Calculated ionisation energy, band gap and electron affinity for films with (001) faces that contain silicon

The table below lists the ionisation energy, band gap and electron affinity of 6 films with (001) faces that contain silicon, which I calculated with PBEsol in VASP.

| crystal | crystal structure | film | ionisation energy (eV) | band gap (eV) | electron affinity (eV) |
|---|---|---|---|---|---|
| TiSiO4(001) | P2_1 | 4.8 Å | 6.291 | 0.97 | 5.3 |
| SiGe2Br(001) | – | 10 Å, H-capped, Br at the surface | 5.363 | 0.62 | 4.7 |
| SiSn(001) | Pmma | 12.1 Å, H-capped | 4.368 | 0.26 | 4.1 |
| SiO2(001) | rutile | 8.1 Å | 6.779 | 2.51 | 4.3 |
| Zr5Si5Se4O16(001) | – | 13 Å, Se at the surface | 4.769 | 0.42 | 4.4 |
| Si(001) | diamond | 12.2 Å, H-capped | 4.941 | 0.98 | 4.0 |

There was a general tendency for a higher ionisation energy to go with a larger band gap. TiSiO4(001) and Si(001) did not fit this. The ionisation energy of TiSiO4(001) was higher (6.291 eV against 4.941 eV), but its band gap was smaller, 0.97 eV against 0.98 eV. The 3 crystals that contain oxygen had a mean band gap of 1.30 eV, against 0.62 eV for the rest.